Crystals that contain fluorine: minimum direct gaps

This table contains 14 crystals that contain fluorine. Their minimum direct gaps were not taken from experiment but calculated with PBE in VASP. No calculation is required for the mean atomic mass, which is fixed by the formula.

```
crystal,structure,minimum direct gap (eV),mean atomic mass (u)
PH4F,P6_3mc,5.7,9
Li2ClF,P3m1,5.2,17
NaF,CsCl type,6.0,21
CaF2,Pnma,7.4,26
CaF2,Pmc2_1,6.6,26
CoF2,P4_2/mnm,0.6,32
Nb3O7F,Cmmm,2.3,37
LiAgF2,I-42d,1.4,38
LiAgF2,P6_3/mmc,2.0,38
LuScF6,P-3m1,5.8,42
Sn3PO4F3,R3,4.0,46
Sr2ScS3F,I4mm,1.9,48
LaF3,ReO3 type,6.9,49
Cs2RbF3,I4/mmm,5.4,68
```

The largest minimum direct gap in the table is found for CaF2 (Pnma) (7.4 eV), the smallest for CoF2 (0.6 eV). When the crystals are ordered by minimum direct gap, the values of the mean atomic mass show no clear trend.